Crystals of space group R-3m that contain carbon: elastic constant C44 and elastic constant C11

For 12 crystals of space group R-3m that contain carbon I calculated the elastic constant C44 and elastic constant C11 with PBEsol, using the unnamed code. The results are in the table below.

| crystal | C44 (GPa) | C11 (GPa) |
|---|---|---|
| HgCN2 | 7.58 | 94.2 |
| ZnCN2 | 10.73 | 157.3 |
| ThGa2C | 18.15 | 236.2 |
| Lu2C | 19.43 | 175.5 |
| TiAlC2 | 86.89 | 386.0 |
| Ga4C3 | 90.03 | 323.2 |
| Ta2CS | 91.07 | 376.8 |
| Ti2AsC | 96.01 | 219.1 |
| Zr5Al2C3 | 100.84 | 302.4 |
| Hf2CO | 131.73 | 400.8 |
| Ti2Ta2VC5 | 236.51 | 593.0 |
| ZrTa6C7 | 265.06 | 616.9 |

Where the elastic constant C11 is higher, the elastic constant C44 is usually higher too. TiAlC2 does not fit the trend. Compared with Ti2AsC, its elastic constant C11 is higher (386.0 GPa against 219.1 GPa), while its elastic constant C44 is lower (86.89 GPa against 96.01 GPa). For the crystals that contain tantalum, 3 in all, the elastic constant C11 averages 528.9 GPa. For the remaining ones it averages 255.0 GPa.